The table gives minimum direct gaps for 15 crystals that contain hafnium, calculated with PBE0@PBE in GPAW 26.7.0. Crystal structures were relaxed with PBEsol before these calculations. Unlike the other columns, mean atomic mass follows from the formula alone.

| crystal | structure | mean atomic mass (u) | minimum direct gap (eV) |
|---|---|---|---|
| HfO2 | I4_1/amd | 70 | 7.299 |
| HfO2 | Pca2_1 | 70 | 7.283 |
| HfSiO4 | F-43m | 45 | 7.163 |
| HfO2 | I4/m | 70 | 7.041 |
| ZrHfO4 | Pmmn | 56 | 6.992 |
| ZrHfO4 | I4_1/a | 56 | 6.985 |
| Zr4HfO10 | I4/m | 47 | 6.422 |
| KLaHf2O6 | P4/mmm | 63 | 6.160 |
| SrHf2PbO6 | Pmm2 | 75 | 5.620 |
| HfSO | P2_13 | 76 | 5.571 |
| HfSnO4 | Pnc2 | 60 | 5.525 |
| Hf2SiGeO8 | Cmm2 | 49 | 5.435 |
| HfSiGe2O8 | Pm | 40 | 4.462 |
| HfSn3O8 | Cmmm | 55 | 4.397 |
| HfSn3S8 | R-3m | 66 | 2.300 |

There is no clear relation between the minimum direct gap and the mean atomic mass in this table. Taking the 3 crystals that contain tin, the minimum direct gap averages 4.074 eV, against 6.369 eV for the remainder. For HfSO and HfSnO4 the minimum direct gap is nearly equal, 5.571 eV against 5.525 eV, whilst the mean atomic mass is 76 u against 60 u. HfO2 (I4_1/amd) has the largest minimum direct gap in the table, at 7.299 eV, and HfSn3S8 the smallest, at 2.300 eV.